Calculated minimum direct gap, density and volume per atom for crystals of four elements

This table holds minimum direct gap, density and volume per atom of 7 crystals of four elements. Each value is a PBE result from Quantum ESPRESSO 7.5.

| crystal | structure | minimum direct gap (eV) | density (g/cm³) | volume per atom (Å³) |
|---|---|---|---|---|
| SrMg2FeH8 | P-3m1 | 1.8 | 2.9 | 9.588 |
| ZnBe10CdO12 | P1 | 3.3 | 3.9 | 8.108 |
| AlInSbP | Pmm2 | 0.2 | 4.4 | 27.966 |
| Zn2Cd3Se3S2 | Cm | 0.8 | 5.0 | 25.610 |
| Cs2TaNbO6 | Pmm2 | 2.7 | 5.7 | 18.545 |
| Sr2HfTiO6 | Pmm2 | 2.9 | 6.1 | 13.447 |
| ZrTi2Pb3O9 | P4mm | 2.8 | 7.3 | 14.412 |

3.3 eV for ZnBe10CdO12 is the largest minimum direct gap listed. The smallest is 0.2 eV, for AlInSbP. Sorting by volume per atom brings out an inverse trend. A larger volume per atom generally means a smaller minimum direct gap. The tendency does not always hold. For ZrTi2Pb3O9, the volume per atom is larger than for SrMg2FeH8 (14.412 Å³ against 9.588 Å³), and still its minimum direct gap is larger (2.8 eV against 1.8 eV). Of the crystals listed, 4 contain oxygen. For them the minimum direct gap averages 2.9 eV. The remaining crystals average 0.9 eV. PBE usually gives volumes slightly larger than measured, and so densities slightly too low. Some of these crystals exist only on paper. Calculations like these cannot tell which of them can be made.